The band gaps of crystals of space group Fm-3m

Below, the band gaps of 11 crystals of space group Fm-3m are shown. These values were obtained from WC calculations in GPAW 26.7.0. The crystal structures were relaxed beforehand with r2SCAN. This is a different method. The mean atomic mass is fixed by the formula. It is not obtained from the calculations.

| crystal | mean atomic mass (u) | band gap (eV) |
|---|---|---|
| Na3InF6 | 29.8 | 5.0 |
| Ba2TaAlO6 | 57.9 | 3.5 |
| Ba2YTaO6 | 64.1 | 3.4 |
| Na3YBr6 | 63.7 | 3.2 |
| Ca6GeO8 | 29.4 | 2.7 |
| TiSnPb2O6 | 67.7 | 2.5 |
| Sr6GeO8 | 48.4 | 1.7 |
| Ba6GeO8 | 68.3 | 0.8 |
| Li2NbVO6 | 25.4 | 0.6 |
| Sr2TiFeO6 | 37.5 | 0.0 |
| Mg2FeBr6 | 64.9 | 0.0 |

A clear link between mean atomic mass and band gap is not seen here. A close pair in mean atomic mass is formed by Na3YBr6 and Mg2FeBr6, with 63.7 u and 64.9 u. In band gap they are clearly apart: 3.2 eV and 0.0 eV. For Ca6GeO8 2.7 eV, Sr6GeO8 1.7 eV, Ba6GeO8 0.8 eV, a single element moves down its group. Each step lowers the band gap.

With WC, band gaps usually come out smaller than measured values.